**Crystals of space group Pm, minimum direct gap and effective hole mass**

This table holds calculated minimum direct gap and effective hole mass for 17 crystals of space group Pm. The method was GLLB-SC, and the program was GPAW 26.7.0. Before these calculations, all structures had been relaxed with PBE+D3(BJ). The mean atomic mass column follows directly from each formula.

```
crystal      minimum direct gap (eV)  hole mass (mₑ)  mean atomic mass (u)
Bi3SbTe3S3                     0.632             0.2                   123
Mo4TeSeS6                      1.292             0.9                    65
W2Mo2TeSe7                     1.563             0.9                   103
ZrHf3Se3S5                     1.245             0.4                    85
WMoSeS3                        1.799             0.8                    76
W2Mo2SeS7                      1.724             0.8                    72
TaVSe5                         0.766             1.3                    90
WMoTe2Se2                      1.524             1.2                   115
Al8Se5S3                       2.231             0.6                    44
W3MoTe2Se6                     1.311             1.0                   115
Mo4Te3Se2S3                    1.233             1.5                    85
WMoSe2S2                       1.773             0.8                    84
PtSnSeS3                       1.249             0.4                    81
Bi2Sb2Te5Se                    0.478             0.1                   138
Bi3SbTe4Se2                    0.398             0.1                   142
W2Mo2Se3S5                     1.638             0.8                    80
Mo4TeSe6S                      1.330             1.1                    85
```

- The minimum direct gap is largest for Al8Se5S3 and smallest for Bi3SbTe4Se2.
- Broadly, mean atomic mass falls as minimum direct gap rises.
- The tendency fails for W2Mo2TeSe7 and PtSnSeS3: minimum direct gap 1.563 eV against 1.249 eV, mean atomic mass 103 u against 81 u. The crystal with the larger minimum direct gap, W2Mo2TeSe7, has the higher mean atomic mass.

These calculations do not show whether all of these crystals can be made, and some exist only on paper.